## Films that contain zinc and their mean nearest-neighbour distance and surface energy

Here are 13 films that contain zinc, and for each one we've got the mean nearest-neighbour distance and surface energy, computed with PET-OMat-S using UPET 0.3.1.

```
crystal,crystal structure,film,mean nearest-neighbour distance (Å),surface energy (J/m²)
ZnCdSeS(11-20),P3m1,4.0 Å,2.37,0.236
ScZn2(001),I4_1/amd,11.8 Å,2.69,0.851
ZnBe6Ni(11-20),R-3m,7.3 Å,2.20,1.501
Zr2Zn(101),I4/mmm,15.8 Å,2.92,1.658
ZnSnSb2(110),I-42d,4.4 Å,2.71,0.377
SrZn2Sb2(11-20),P-3m1,4.6 Å,2.79,0.344
ZnO(10-10),wurtzite,5.7 Å,1.90,0.790
CdZnS2(11-20),R3m,4.0 Å,2.33,0.263
Zn4CdSe5(11-20),R3m,4.0 Å,2.42,0.212
ZnRuB4(110),Pmm2,9.8 Å,1.83,0.506
Li2Zn(11-20),R3m,8.5 Å,2.63,0.439
ZnInAsTe(11-20),R3m,10.7 Å,2.56,0.354
MgZn2CdS4(11-20),P3m1,7.8 Å,2.36,0.345
```

Between mean nearest-neighbour distance and surface energy there's no clear relation in this table. Of all the crystals listed, Zr2Zn(101) comes out with the largest mean nearest-neighbour distance, 2.92 Å, while ZnRuB4(110) has the smallest, 1.83 Å.